## Survey of shear modulus, elastic constant C33, elastic constant C11 and transverse speed of sound in crystals that contain selenium

Each row gives the calculated shear modulus, elastic constant C33, elastic constant C11 and transverse speed of sound for one of 9 crystals that contain selenium. The calculations used r2SCAN+rVV10, run in the unnamed code.

| crystal | shear modulus (GPa) | C33 (GPa) | C11 (GPa) | transverse speed of sound (km/s) |
|---|---|---|---|---|
| WPbSe4 (I4_1/a) | 7.9 | 33.37 | 61.1 | 1.08 |
| InAgSe2 (I-42d) | 12.2 | 62.24 | 64.8 | 1.46 |
| Cd2TeSe (P3m1) | 13.4 | 77.00 | 66.0 | 1.53 |
| InCuSe2 (I-42d) | 22.9 | 83.28 | 82.3 | 1.99 |
| ZnHgSeS (P3m1) | 19.5 | 119.52 | 88.4 | 1.73 |
| GeSn2Se2S (P3m1) | 22.5 | 36.36 | 91.5 | 2.01 |
| Zn2TeSe (P3m1) | 26.3 | 116.39 | 95.3 | 2.18 |
| GaCuSe2 (P-4m2) | 31.4 | 100.29 | 123.8 | 2.36 |
| CaPd5Se (P4/mmm) | 41.7 | 180.37 | 170.4 | 2.13 |

Where the shear modulus is higher, the elastic constant C11 is mostly higher too. An exception is InCuSe2. With a higher shear modulus than ZnHgSeS (22.9 GPa and 19.5 GPa), it has the lower elastic constant C11 (82.3 GPa and 88.4 GPa). CaPd5Se shows the highest shear modulus of the set, 41.7 GPa, and WPbSe4 the lowest, 7.9 GPa.